Estimated Vickers hardness, lattice parameter c and mean nearest-neighbour distance for crystals of space group P31m that contain nitrogen

This table gives the estimated Vickers hardness, lattice parameter c and mean nearest-neighbour distance of 13 crystals of space group P31m that contain nitrogen. Every value was computed with PBEsol using VASP 6.6.1.

| crystal | estimated Vickers hardness (GPa) | c (Å) | mean nearest-neighbour distance (Å) |
|---|---|---|---|
| Al2Ga3InN6 | 15 | 5.1979 | 1.931 |
| AlGa3In2N6 | 13 | 5.3328 | 1.950 |
| Al2InSi3C3N3 | 19 | 5.1668 | 1.866 |
| Al5GaN6 | 18 | 5.0250 | 1.895 |
| Al6P5N | 7 | 6.0926 | 2.172 |
| Al5GaP2N4 | 11 | 5.4631 | 1.972 |
| Al5BN6 | 20 | 4.8321 | 1.762 |
| Al6As5N | 6 | 6.2872 | 2.223 |
| In6As5N | 4 | 6.8220 | 2.433 |
| Ga6As5N | 7 | 6.3284 | 2.239 |
| Ga6AsN5 | 13 | 5.3940 | 1.991 |
| Al2GaB3N6 | 21 | 4.7130 | 1.645 |
| AlIn2Si3C3N3 | 17 | 5.3215 | 1.881 |

Al2GaB3N6 has the highest estimated Vickers hardness in the table, at 21 GPa, and In6As5N the lowest, at 4 GPa. Across the table, lattice parameter c mostly falls as estimated Vickers hardness increases, so a higher estimated Vickers hardness tends to mean a smaller lattice parameter c. Consider Al2InSi3C3N3 and Al5GaN6. Although the estimated Vickers hardness of Al2InSi3C3N3 is higher (19 GPa against 18 GPa), its lattice parameter c is larger: 5.1668 Å against 5.0250 Å. No monotonic trend in estimated Vickers hardness appears down the group: Al6As5N 6 GPa, Ga6As5N 7 GPa, In6As5N 4 GPa.